SevenNet-0+D3(BJ) calculations in SevenNet give the mean nearest-neighbour distance and energy above the bulk of the 14 sheets that contain oxygen listed here.

| crystal | form | mean nearest-neighbour distance (Å) | energy above the bulk (J/m²) |
|---|---|---|---|
| HgSO4 | 2 layers | 1.61 | 0.7 |
| V2O5 | single layer | 1.72 | 0.4 |
| SbAsO4 | single layer | 1.77 | 0.5 |
| ZrMo2O8 | single layer | 1.81 | 0.5 |
| AlGaO3 | 3 layers | 1.84 | 1.2 |
| Ge2CO2 | 2 layers | 1.85 | 0.5 |
| TeO2 | single layer | 1.95 | 0.6 |
| PtO2 | 2 layers | 2.05 | 0.5 |
| ZnSn7O8 | 2 layers | 2.17 | 0.4 |
| In2Cd2O5 | 2 layers | 2.25 | 0.4 |
| Sb2Te2O | single layer | 2.54 | 0.4 |
| BiClO | single layer | 2.57 | 0.4 |
| Bi2BrClO2 | single layer | 2.59 | 0.4 |
| LaBiI2O2 | 2 layers | 2.72 | 0.3 |

Mean nearest-neighbour distance and energy above the bulk tend to move in opposite directions, a larger mean nearest-neighbour distance mostly paired with a lower energy above the bulk. TeO2 and V2O5 run against this: TeO2 has the larger mean nearest-neighbour distance (1.95 Å against 1.72 Å), yet its energy above the bulk is higher (0.6 J/m² against 0.4 J/m²).